Computed degree of spin polarisation near the Fermi level, maximum atomic spin moment and Young's modulus, crystals of space group Fm-3m

The table gives degree of spin polarisation near the Fermi level, maximum atomic spin moment and Young's modulus for 6 crystals of space group Fm-3m, calculated with PBEsol in VASP.

```
crystal   degree of spin polarisation (%)  max. spin moment of an atom (μB)  Young's modulus (GPa)
Ba2FeWO6                              100                              3.65                 191.81
Ba2CoWO6                              100                              2.59                 166.51
Ni7Au                                  80                              0.67                 235.85
Co7Pt                                  73                              1.76                 290.31
FeNi6Pt                                68                              2.97                 269.42
CoPt7                                  33                              2.07                 248.29
```

A higher degree of spin polarisation near the Fermi level tends to go with a lower Young's modulus, though not in every case. Co7Pt and CoPt7 are an exception. The degree of spin polarisation near the Fermi level of Co7Pt, 73 %, exceeds that of CoPt7, 33 %, yet the Young's modulus of Co7Pt is higher: 290.31 GPa against 248.29 GPa. Taking the 3 crystals that contain platinum, the Young's modulus averages 269.34 GPa, against 198.06 GPa for the remainder.